This brief covers 15 crystals that contain titanium. The volumes per atom in the table come from my PBE calculations in VASP. The column for mean atomic mass is derived from each formula, not computed.

```
crystal     structure  volume per atom (Å³)  mean atomic mass (u)
TiNb2Al8         C2/m                  16.2                 40.87
TiAlBi2O6      P4/mmm                  11.8                 58.88
ZrTiS4           Cmmm                  21.6                 44.56
ZrTiSiSnO8        P-1                  11.0                 34.49
Hf3Ti2NbN6       Amm2                  10.9                 67.35
TiIr2RuO8        Cmm2                  10.9                 55.11
Ti3WO8           Cmmm                  11.0                 37.95
TiVCo2           Pmm2                  12.4                 54.17
BaSrTiNbO6       Pmmm                  13.2                 46.17
CaTi2PbO6       I-42m                  12.0                 43.90
Ti4P2IBr        P-6m2                  18.0                 57.53
TiCoSi          P-62m                  13.0                 44.96
ZrTiMo4N6        P3m1                  10.4                 50.58
Zr3Ti4N7         Immm                  10.8                 40.23
TiTa2CN2           Cm                  11.5                 74.97
```

Across this table, knowing the mean atomic mass says little about the volume per atom. The 4 crystals that contain nitrogen have a mean volume per atom of 10.9 Å³. The others average 13.7 Å³.